Below are the change in volume per atom and distance to the site's neighbours of 15 point defects in crystals that contain silicon, each calculated with PBE using CP2K.

<table>
<tr><th>crystal</th><th>crystal structure</th><th>defect</th><th>change in volume (%)</th><th>mean distance to neighbours (Å)</th></tr>
<tr><td>Si3Ge5Sn2</td><td>R3m</td><td>20% C</td><td>−9.88</td><td>2.305</td></tr>
<tr><td>HfSiO4</td><td>F-43m</td><td>B-doped, cell of 24 atoms</td><td>−3.63</td><td>1.472</td></tr>
<tr><td>SiGeSn2</td><td>P-4m2</td><td>B-doped, cell of 32 atoms</td><td>−2.59</td><td>2.352</td></tr>
<tr><td>Si2Ge3Sn5</td><td>R3m</td><td>6.67% Al</td><td>−1.85</td><td>2.561</td></tr>
<tr><td>Si13Ge3</td><td>Cm</td><td>7.69% P</td><td>−1.25</td><td>2.351</td></tr>
<tr><td>Ni3PtSi4</td><td>P4mm</td><td>16.7% Co</td><td>−0.80</td><td>2.522</td></tr>
<tr><td>SiGe4</td><td>I-4m2</td><td>6.25% Al</td><td>0.54</td><td>2.473</td></tr>
<tr><td>TiSi</td><td>Pnma</td><td>6.25% Ge</td><td>0.56</td><td>2.618</td></tr>
<tr><td>W2MoSi6</td><td>C222</td><td>Ta-doped, cell of 36 atoms</td><td>0.59</td><td>2.643</td></tr>
<tr><td>SiGe2Sn</td><td>P3m1</td><td>25% Sb</td><td>0.64</td><td>2.676</td></tr>
<tr><td>Si5C</td><td>Imm2</td><td>20% B</td><td>0.75</td><td>2.036</td></tr>
<tr><td>TiCoSi</td><td>P-62m</td><td>16.7% Ge</td><td>1.21</td><td>2.496</td></tr>
<tr><td>LaTi3Si4</td><td>Pm</td><td>6.25% Sb</td><td>1.54</td><td>2.865</td></tr>
<tr><td>NiPtSi2</td><td>Pmn2_1</td><td>6.25% In</td><td>2.15</td><td>2.702</td></tr>
<tr><td>Si4Ge5Sn</td><td>Cm</td><td>Bi-doped, cell of 30 atoms</td><td>2.83</td><td>2.763</td></tr>
</table>

As a rule, the distance to the site's neighbours is larger where the change in volume per atom is larger, with some exceptions. Compare Si5C with 20% B with Si2Ge3Sn5 with 6.67% Al: Si5C with 20% B has the larger change in volume per atom (0.75 % versus −1.85 %), but a distance to the site's neighbours (2.036 Å) that is smaller than that of Si2Ge3Sn5 with 6.67% Al (2.561 Å). For change in volume per atom, the range runs from −9.88 % for Si3Ge5Sn2 with 20% C up to 2.83 % for Bi-doped Si4Ge5Sn.